The table summarizes PBE results from CP2K for the minimum optical phonon frequency, transverse speed of sound and elastic constant C13 of 11 crystals of space group R-3m.

| crystal | min. optical phonon at Γ (cm⁻¹) | transverse speed of sound (km/s) | C13 (GPa) |
|---|---|---|---|
| Li5BrCl4 | 53.9 | 2.991 | 14.2 |
| LiGaS2 | 131.8 | 3.324 | 19.5 |
| LiSbS2 | 36.7 | 2.701 | 21.8 |
| KAsS2 | 26.5 | 3.065 | 25.6 |
| TlCd3 | 18.8 | 0.674 | 30.2 |
| Sn2SeS | −43.0 | 2.395 | 36.8 |
| BaSrF4 | 77.9 | 2.489 | 39.8 |
| SiC | 203.0 | 7.436 | 41.2 |
| AlAuO2 | 116.3 | 2.796 | 87.8 |
| Al2PN | 175.9 | 3.611 | 87.9 |
| NiPdSi4 | 72.4 | 2.113 | 116.7 |

Among these crystals, SiC has the highest transverse speed of sound at 7.436 km/s, while TlCd3 has the lowest at 0.674 km/s. Broadly, crystals with a higher minimum optical phonon frequency also tend to have a higher transverse speed of sound. Not every crystal follows this pattern. Compare BaSrF4 and KAsS2, whose minimum optical phonon frequency values are 77.9 cm⁻¹ and 26.5 cm⁻¹, respectively. Although the minimum optical phonon frequency of BaSrF4 is higher, its transverse speed of sound (2.489 km/s) is lower than that of KAsS2 (3.065 km/s). We see a further exception when comparing NiPdSi4 with LiSbS2. The minimum optical phonon frequency is higher for NiPdSi4 than for LiSbS2 (72.4 cm⁻¹ and 36.7 cm⁻¹), whereas the transverse speed of sound of NiPdSi4, 2.113 km/s, is lower than the 2.701 km/s of LiSbS2. Where the table lists a negative phonon frequency, this marks an imaginary mode, which means the structure in this form is not stable.